# Computed band gap and formation energy for crystals of space group Fm-3m that contain iodine

For 8 crystals of space group Fm-3m that contain iodine, the band gap and formation energy given below were calculated with PBEsol in GPAW 26.7.0. The column of mean atomic mass is fixed by the composition and does not depend on the calculations.

<table>
<tr><th>crystal</th><th>band gap (eV)</th><th>mean atomic mass (u)</th><th>formation energy (eV/atom)</th></tr>
<tr><td>K2InBiI6</td><td>0.000</td><td>116.34</td><td>−0.99</td></tr>
<tr><td>RbNa2BiI6</td><td>2.467</td><td>110.18</td><td>−0.93</td></tr>
<tr><td>K2AgWI6</td><td>0.000</td><td>113.13</td><td>−0.61</td></tr>
<tr><td>Li8ICl7</td><td>4.902</td><td>26.91</td><td>−1.79</td></tr>
<tr><td>Na2LuAgI6</td><td>1.902</td><td>109.02</td><td>−1.09</td></tr>
<tr><td>Cs2TeI6</td><td>1.133</td><td>128.31</td><td>−1.06</td></tr>
<tr><td>K2CuPbI6</td><td>0.000</td><td>111.03</td><td>−0.92</td></tr>
<tr><td>K2CuBiI6</td><td>0.182</td><td>111.21</td><td>−0.91</td></tr>
</table>

RbNa2BiI6 and K2CuPbI6 have nearly the same formation energy, −0.93 eV/atom and −0.92 eV/atom, but clearly different values of band gap, 2.467 eV and 0.000 eV. Crystals with a higher formation energy tend to have a smaller band gap.

RbNa2BiI6 is an exception: its formation energy is higher than that of Cs2TeI6 (−0.93 eV/atom against −1.06 eV/atom), yet its band gap is larger (2.467 eV against 1.133 eV). Splitting the table into the 4 crystals that contain potassium and the rest gives a mean band gap of 0.045 eV for the first group and 2.601 eV for the second.

PBEsol usually gives band gaps below the measured values.